### Table of density and mean nearest-neighbour distance for crystals of space group Fm-3m

This table gives density and mean nearest-neighbour distance for 15 crystals of space group Fm-3m. Calculations done in MACE at the MACE-MPA-0 level. Mean atomic mass here is a formula value, not an output of the runs.

```
crystal    mean atomic mass (u)  density (g/cm³)  mean nearest-neighbour distance (Å)
ZnPb3                    171.74             9.87                               3.3478
InSn3                    117.74             7.12                               3.2914
Tl2SnCl6                  82.24             4.60                               2.7260
Rb2SeBr6                  81.04             3.75                               2.8884
LuNbPb2O6                 77.83             8.85                               2.2157
MgIrPb2O6                 72.69             9.40                               2.1295
Pb2SbPO6                  66.31             8.40                               2.0215
Rb2WCl6                   63.05             3.45                               2.6786
Ba2MnMoO6                 52.15             5.99                               2.1823
Ba2TiMoO6                 51.45             6.23                               2.1909
NaZr2BiO6                 51.04             5.88                               2.2530
Sr2CaWO6                  49.52             5.62                               2.1772
Ba2MgMoO6                 49.09             5.91                               2.1674
ZrMnF6                    32.52             2.95                               2.0560
NaPF6                     20.99             2.26                               1.7220
```

Sorting by mean nearest-neighbour distance roughly sorts by mean atomic mass too. A larger mean nearest-neighbour distance mostly goes with a higher mean atomic mass. Compare NaZr2BiO6 and MgIrPb2O6. NaZr2BiO6 has the larger mean nearest-neighbour distance, 2.2530 Å against 2.1295 Å. But its mean atomic mass is lower, 51.04 u against 72.69 u. For mean nearest-neighbour distance, ZnPb3 is at the top with 3.3478 Å and NaPF6 at the bottom with 1.7220 Å.